# Energy above the bulk and mean nearest-neighbour distance of single layers

Calculation setup: MACE-MPA-0+D3(BJ), code MACE 0.3.16. The table gives energy above the bulk and mean nearest-neighbour distance for 13 single layers.

| crystal | energy above the bulk (J/m²) | mean nearest-neighbour distance (Å) |
|---|---|---|
| ZnCdCl4 | 0.215 | 2.53 |
| SiS2 | 0.233 | 2.14 |
| NaNbCl6 | 0.266 | 2.43 |
| LaYGeI2 | 0.306 | 3.07 |
| NiI2 | 0.314 | 2.72 |
| ZrHf2S6 | 0.407 | 2.54 |
| Y2Bi2Te3Se3 | 0.442 | 2.94 |
| ZrSnS4 | 0.447 | 2.58 |
| InSbTe2S | 0.450 | 2.85 |
| GeSnBi4Te8 | 0.469 | 3.02 |
| WMoSe3S | 0.487 | 2.48 |
| HfPtSe2S2 | 0.567 | 2.49 |
| As | 0.721 | 2.49 |

In this set, energy above the bulk does not follow mean nearest-neighbour distance in any clear way.